The calculations used r2SCAN+D3(BJ) as implemented in VASP 6.6.1. They were carried out for 11 crystals of space group Pm-3m. The table gives the resulting volume per atom and density. The mean atomic mass depends only on the formula. It is not an output of the calculations.

| crystal | volume per atom (Å³) | density (g/cm³) | mean atomic mass (u) |
|---|---|---|---|
| CaB6 | 10.02 | 2.48 | 15.0 |
| AlIn3N4 | 11.64 | 7.62 | 53.4 |
| P | 14.10 | 3.65 | 31.0 |
| Si | 15.78 | 2.96 | 28.1 |
| Ca3SnO | 22.08 | 3.83 | 51.0 |
| LiAg3Br4 | 23.14 | 5.83 | 81.3 |
| CsK3H4 | 25.14 | 2.10 | 31.8 |
| Sr4SeS3 | 28.01 | 3.90 | 65.7 |
| Te | 31.76 | 6.67 | 127.6 |
| Ba3PbO | 32.56 | 6.48 | 127.0 |
| Ba4TeS3 | 35.58 | 4.51 | 96.6 |

- Crystals with a higher density mostly have a higher mean atomic mass as well.
- AlIn3N4 and Ba4TeS3 go against this tendency. AlIn3N4 has the higher density, 7.62 g/cm³ against 4.51 g/cm³. Yet its mean atomic mass is lower, 53.4 u against 96.6 u.
- The volume per atom of Ba4TeS3 is 35.58 Å³. For AlIn3N4 it is 11.64 Å³. This difference outweighs the heavier atoms of Ba4TeS3. As a result, Ba4TeS3 is less dense than AlIn3N4.
- No crystal in the table exceeds the density of AlIn3N4, which is 7.62 g/cm³. None falls below that of CsK3H4, which is 2.10 g/cm³.